## Calculated density of states near the Fermi level and work function for films with (100) faces

The density of states near the Fermi level and work function shown here for 7 films with (100) faces were obtained by calculation, with PBE+D3(BJ) as the method and GPAW 26.7.0 as the program. For the structures themselves we relied on a previous relaxation with PBEsol.

```
crystal,crystal structure,film,DOS within 0.2 eV of the Fermi level (states/eV per atom),work function (eV)
CaZn2Ge2(100),P4/nmm,6.3 Å,0.418,4.133
Ga2InSb2As(100),I-4m2,11.0 Å,0.388,4.391
Si2GeC(100),P-4m2,8.7 Å,0.199,4.381
CuAg2Sb(100),Pmn2_1,9.2 Å,0.186,4.270
Sr2SnSbP2(100),–,"9 Å, Sb at the surface",0.453,3.620
InSb(100),I-4m2,14.5 Å,0.472,4.263
Sb2PClO(100),P4/nmm,5.8 Å,0.184,4.117
```

The density of states near the Fermi level spans from 0.184 states/eV per atom for Sb2PClO(100) up to 0.472 states/eV per atom for InSb(100). If we set the work function against the density of states near the Fermi level, no clear pattern emerges for these crystals. By work function alone, Ga2InSb2As(100) (4.391 eV) and Si2GeC(100) (4.381 eV) are hard to tell apart. Their densities of states near the Fermi level, 0.388 states/eV per atom and 0.199 states/eV per atom, are clearly different.